Computed mean nearest-neighbour distance and minimum optical phonon frequency of crystals of space group R3m

We calculated the mean nearest-neighbour distance and minimum optical phonon frequency of 8 crystals of space group R3m with SevenNet-0+D3(BJ). The calculations were run in SevenNet 0.13.0, and the results are collected in the table below. The mean atomic mass is not a result of the calculations. It follows directly from the chemical formula.

```
crystal     mean atomic mass (u)  mean nearest-neighbour distance (Å)  min. optical phonon at Γ (cm⁻¹)
BiSbTe2Se                    133                               2.9799                             39.0
Cd2SeS                        84                               2.5677                             29.5
In2AsP                        84                               2.5673                             54.2
Zn5Te2Se2S                    77                               2.4669                             30.2
Ga2SeS                        63                               2.4050                             45.3
Ga2AsP                        61                               2.3772                             73.7
MoO2                          43                               2.0552                            386.5
Al2AsP                        40                               2.3792                             95.2
```

Among these crystals the minimum optical phonon frequency is highest for MoO2 and lowest for Cd2SeS, with values of 386.5 cm⁻¹ and 29.5 cm⁻¹. Broadly, the minimum optical phonon frequency moves against the mean nearest-neighbour distance: a larger mean nearest-neighbour distance mostly goes with a lower minimum optical phonon frequency. BiSbTe2Se and Cd2SeS show an exception. The mean nearest-neighbour distance is larger for BiSbTe2Se (2.9799 Å, against 2.5677 Å for Cd2SeS), yet the minimum optical phonon frequency of BiSbTe2Se is higher: 39.0 cm⁻¹ against 29.5 cm⁻¹. A simple case is the series Al2AsP 95.2 cm⁻¹, Ga2AsP 73.7 cm⁻¹, In2AsP 54.2 cm⁻¹: one element steps down its group, and with every step the minimum optical phonon frequency falls.